For this exercise we take 8 crystals of space group Cm and tabulate their estimated Vickers hardness, bulk modulus, minimum optical phonon frequency and longitudinal speed of sound, values that were calculated with PET-OMat-S using UPET 0.3.1.

| crystal | estimated Vickers hardness (GPa) | bulk modulus (GPa) | min. optical phonon at Γ (cm⁻¹) | longitudinal speed of sound (km/s) |
|---|---|---|---|---|
| InB4P5 | 14.4 | 123 | 87 | 8.176 |
| Al4Ga4AsN7 | 13.0 | 148 | 84 | 7.490 |
| Al2GaIn3N6 | 11.9 | 144 | 88 | 6.630 |
| Al3Ga3As4P2 | 6.3 | 68 | 66 | 5.572 |
| AlIn5P2N4 | 6.6 | 94 | 51 | 5.230 |
| Si7Sn5 | 5.0 | 56 | 28 | 4.913 |
| In4SbPN2 | 3.5 | 61 | 35 | 3.987 |
| GaIn3Sb4 | 2.7 | 37 | 25 | 3.370 |

Of all the crystals in the table, Al2GaIn3N6 has the highest minimum optical phonon frequency, 88 cm⁻¹, and GaIn3Sb4 the lowest, 25 cm⁻¹. The longitudinal speed of sound and the minimum optical phonon frequency tend to rise together: where the longitudinal speed of sound is higher, the minimum optical phonon frequency is usually higher too. A case that runs against it is InB4P5, whose longitudinal speed of sound of 8.176 km/s exceeds the 6.630 km/s of Al2GaIn3N6, while its minimum optical phonon frequency of 87 cm⁻¹ is lower than the value for Al2GaIn3N6, 88 cm⁻¹. For the 4 crystals that contain aluminium, the minimum optical phonon frequency averages 72 cm⁻¹, whereas the remaining crystals have a mean of 44 cm⁻¹.